**Tabulated outward shift of the neighbours, gap between filled and empty levels and maximum shift of a host atom of point defects in crystals that contain indium**

The table below lists the outward shift of the neighbours, gap between filled and empty levels and maximum shift of a host atom of 9 point defects in crystals that contain indium, calculated with PBE+D3(BJ) in GPAW 26.7.0.

```
crystal      crystal structure                                                                                                 defect  mean outward shift of neighbours (Å)  gap between filled and empty levels (eV)  max. shift of a host atom (Å)
Ga3InSe2S2                P3m1                                                       S-on-Se antisite (site 2 of 2), cell of 32 atoms                                 -0.03                                      0.92                          0.033
Ga2In2SeS3                P3m1  Ga-on-In antisite (next to 1 In and 3 Se), +1.5% biaxial strain in the (0001) plane, cell of 32 atoms                                 -0.13                                      0.60                          0.195
Ga3InS4                   P3m1                                                              S vacancy (site 3 of 4), cell of 31 atoms                                 -0.18                                      0.50                          0.180
GaInSe2                  P-6m2                                                                    Se-on-Ga antisite, cell of 32 atoms                                  0.23                                      0.19                          0.958
Ga3InTe2S2                P3m1                                                       S-on-Te antisite (site 1 of 2), cell of 32 atoms                                 -0.10                                      0.10                          0.102
GaInSeS                   P3m1                                                    Ga vacancy (next to 1 Ga and 3 S), cell of 31 atoms                                  0.05                                      0.00                          0.657
GaInTe2                  P-6m2                                                     Ga-on-Te antisite (next to 3 In), cell of 32 atoms                                 -0.35                                      0.00                          0.364
InTe                       R3m                   In vacancy (site 1 of 2), +1.2% biaxial strain in the (0001) plane, cell of 27 atoms                                 -0.73                                      0.00                          1.338
GaIn3Te2Se2               P3m1                                                             In vacancy (site 3 of 3), cell of 31 atoms                                 -0.76                                      0.00                          1.331
```

A crystal with a larger maximum shift of a host atom usually has a smaller gap between filled and empty levels, with some exceptions. One counterexample is the Ga-on-In antisite in Ga2In2SeS3, whose maximum shift of a host atom of 0.195 Å is larger than that of the S-on-Te antisite in Ga3InTe2S2 (0.102 Å). Its gap between filled and empty levels of 0.60 eV is nevertheless larger than the 0.10 eV found for the S-on-Te antisite in Ga3InTe2S2. With 1.338 Å, the maximum shift of a host atom of the In vacancy in InTe is the largest in the table. That of the S-on-Se antisite in Ga3InSe2S2, 0.033 Å, is the smallest.